Crystals of space group Imm2 and their band gap and density

This update covers 10 crystals of space group Imm2, with the band gap and density of each calculated with r2SCAN in the unnamed plane-wave code.

| crystal | band gap (eV) | density (g/cm³) |
|---|---|---|
| NbTe | 0.0 | 5.680 |
| RuTe | 0.0 | 7.583 |
| TaN | 0.0 | 12.214 |
| B3AsN2 | 0.4 | 4.561 |
| CdTe | 1.1 | 5.654 |
| Al3Sb2P | 1.2 | 3.764 |
| Ga3AsP2 | 1.8 | 4.552 |
| CeO2 | 2.2 | 7.112 |
| YAl3N4 | 2.4 | 4.035 |
| ScAl3N4 | 3.1 | 3.548 |

On the whole, the density goes down as the band gap goes up, although some crystals may not fit the trend. CeO2 and B3AsN2 go against this. The band gap of CeO2 is larger (2.2 eV versus 0.4 eV), but its density, 7.112 g/cm³, is higher than the 4.561 g/cm³ of B3AsN2. Averaged over the 3 crystals that contain aluminium, the band gap is 2.2 eV. The other crystals average 0.8 eV.